### Crystals that contain nitrogen and their maximum zone-centre phonon frequency without LO shift, density and mean nearest-neighbour distance

We ran SevenNet-0 calculations in SevenNet for 9 crystals that contain nitrogen. The table shows the resulting maximum zone-centre phonon frequency without LO shift, density and mean nearest-neighbour distance. Keep in mind that some of these crystals exist only on paper. Calculations like these cannot tell whether all of them can be made.

```
crystal   structure  max. phonon at Γ, no LO shift (cm⁻¹)  density (g/cm³)  mean nearest-neighbour distance (Å)
Y2Al3BN6         Cm                                   953            4.157                                 1.84
TaCrCN         Pmm2                                   575           10.904                                 2.13
Ti3CN2        P-3m1                                   628            5.186                                 2.13
HfMo2N3        Immm                                   542           10.803                                 2.15
ScIn3N4        P3m1                                   565            5.902                                 2.15
Zr3Ti2N5       C2/m                                   503            6.437                                 2.19
HfNbCN       P4/mmm                                   449           10.613                                 2.25
ZrHfN2        P-3m1                                   622           10.308                                 2.28
ZrN       NiAs type                                   377            6.890                                 2.34
```

Crystals with a larger mean nearest-neighbour distance tend to have a lower maximum zone-centre phonon frequency without LO shift. Compare ZrHfN2 (mean nearest-neighbour distance 2.28 Å, maximum zone-centre phonon frequency without LO shift 622 cm⁻¹) with HfMo2N3 (mean nearest-neighbour distance 2.15 Å, maximum zone-centre phonon frequency without LO shift 542 cm⁻¹). ZrHfN2 has the larger mean nearest-neighbour distance, yet the higher maximum zone-centre phonon frequency without LO shift. Y2Al3BN6 has the highest maximum zone-centre phonon frequency without LO shift in the table, with 953 cm⁻¹. ZrN has the lowest maximum zone-centre phonon frequency without LO shift, with 377 cm⁻¹.